Crystals that contain boron and their density, estimated Vickers hardness and formation energy

For 12 crystals that contain boron, the table gives the density, estimated Vickers hardness and formation energy. These values come from calculations with PET-OMat-S, carried out in UPET 0.3.1. The mean atomic mass in the table is taken from the formula rather than from the calculations.

```
crystal              density (g/cm³)  mean atomic mass (u)  estimated Vickers hardness (GPa)  formation energy (eV/atom)
B3P2N (Imm2)                    3.10                  18.1                              27.6                       −0.38
B6AsP2N3 (P31m)                 3.69                  20.3                              22.1                       −0.13
Al2GaB2N5 (R3m)                 3.97                  21.5                              16.6                       −0.84
B3SbAsP (P3m1)                  4.90                  43.3                              15.7                        0.10
GaInBN3 (Imm2)                  6.12                  39.6                              10.8                       −0.14
InB2Sb2As (Imm2)                5.88                  75.8                               7.2                        0.26
InBP2 (R3m)                     4.26                  46.9                               6.7                        0.14
InBAsP (Ima2)                   4.96                  57.9                               6.4                        0.13
Al2B3Sb5 (R3m)                  5.08                  69.5                               5.5                        0.34
Ga2InBAs4 (P3m1)                5.18                  70.6                               5.0                       −0.01
Al2In3BSb3P3 (P31m)             4.61                  72.3                               4.9                       −0.12
In4BSb5 (Cm)                    5.58                 107.9                               3.4                        0.09
```

Of all the crystals listed, B3P2N has the highest estimated Vickers hardness (27.6 GPa) and In4BSb5 the lowest (3.4 GPa). As a rule, though not a strict one, the crystals with a higher estimated Vickers hardness are those with a lower mean atomic mass. One exception is InB2Sb2As compared with Al2B3Sb5. Although the estimated Vickers hardness of InB2Sb2As is higher, at 7.2 GPa against 5.5 GPa, its mean atomic mass of 75.8 u is higher than the 69.5 u of Al2B3Sb5.